Table of mean nearest-neighbour distance, work function and net spin moment per atom for single layers that contain sulfur

The table lists 6 single layers that contain sulfur with their mean nearest-neighbour distance, work function and net spin moment per atom. All values were calculated with PBEsol in SIESTA 5.4.2.

| crystal | mean nearest-neighbour distance (Å) | work function (eV) | net moment per atom (μB) |
|---|---|---|---|
| CrCoS2Br2 | 2.32 | 5.44 | 0.5 |
| Hf2V2Se5S3 | 2.49 | 5.53 | 0.2 |
| VSeS | 2.40 | 5.81 | 0.3 |
| CrS2 | 2.33 | 5.87 | 0.7 |
| VS2 | 2.35 | 5.93 | 0.3 |
| NbVS4 | 2.38 | 6.00 | 0.2 |

In most cases, a crystal with a larger mean nearest-neighbour distance has a smaller net spin moment per atom. This is a tendency, not a law. Among the departures from this tendency is VSeS. Its mean nearest-neighbour distance of 2.40 Å exceeds the 2.38 Å of NbVS4, whereas its net spin moment per atom (0.3 μB) is larger than the 0.2 μB found for NbVS4.